## Comparing films with (111) faces that contain oxygen by minimum direct gap, ionisation energy and electron affinity

For 6 films with (111) faces that contain oxygen, we calculated the minimum direct gap, ionisation energy and electron affinity with HSE06@PBE, using GPAW 26.7.0, and gathered the results in the table. The crystal structures were relaxed beforehand with PBEsol, a different method from the one used for these values.

```
crystal                           film  minimum direct gap (eV)  ionisation energy (eV)  electron affinity (eV)
Li8Ag2O5(111)  13 Å, Ag at the surface                      1.3                    5.90                   4.592
Na3AgO2(111)   13 Å, Ag at the surface                      1.5                    5.58                   4.047
Na3LiO2(111)   13 Å, Li at the surface                      3.6                    5.52                   1.886
Na2O(111)      13 Å, Na at the surface                      3.0                    4.35                   1.315
KNa3O2(111)     13 Å, K at the surface                      1.8                    2.93                   1.120
Li2O(111)      13 Å, Li at the surface                      4.3                    5.21                   0.891
```

Li2O(111) has the largest minimum direct gap in the table, at 4.3 eV, and Li8Ag2O5(111) the smallest, at 1.3 eV. Look down the table and a trend appears: crystals whose electron affinity is larger usually have a minimum direct gap that is smaller. The trend does not hold for Na3LiO2(111) and KNa3O2(111). With 1.886 eV against 1.120 eV, Na3LiO2(111) is the one whose electron affinity is larger, but its minimum direct gap is larger (3.6 eV against 1.8 eV).